We calculated the formation energy, volume per atom and net spin moment per atom of 9 crystals that contain europium. The method was PBE+U, and the program was VASP 6.6.1. Unlike the other columns, the mean atomic mass is not computed. It is fixed by the composition.

| crystal | structure | formation energy (eV/atom) | volume per atom (Å³) | net moment per atom (μB) | mean atomic mass (u) |
|---|---|---|---|---|---|
| EuCu5Sn | P6_3/mmc | −0.164 | 16.61 | 0.0 | 84 |
| Li2EuSi6O14 | C2 | −3.120 | 11.57 | 0.3 | 24 |
| EuCo9P4 | I4/mcm | −0.401 | 12.02 | 0.0 | 58 |
| EuZn2Sn2 | P4/nmm | −0.355 | 24.89 | 0.0 | 104 |
| Eu2Pt6As3 | I4_1/amd | −0.686 | 19.73 | 1.3 | 154 |
| Eu3Ga4Si6 | P-3m1 | −0.279 | 22.16 | 1.6 | 69 |
| EuRh2Sn4 | Cmcm | −0.550 | 22.88 | 1.0 | 119 |
| EuGdBr5 | C2/c | −2.279 | 30.09 | 2.0 | 101 |
| Sr3EuTa2O9 | P-3m1 | −3.361 | 15.66 | 0.5 | 61 |

Of all crystals listed, EuGdBr5 has the largest volume per atom (30.09 Å³). Li2EuSi6O14 has the smallest volume per atom (11.57 Å³). The mean atomic mass generally increases with the volume per atom. This holds for most, though not necessarily all, of the crystals. An example against the trend is EuGdBr5. Its volume per atom of 30.09 Å³ exceeds the 19.73 Å³ of Eu2Pt6As3. Its mean atomic mass of 101 u is nonetheless lower than that of Eu2Pt6As3, which is 154 u.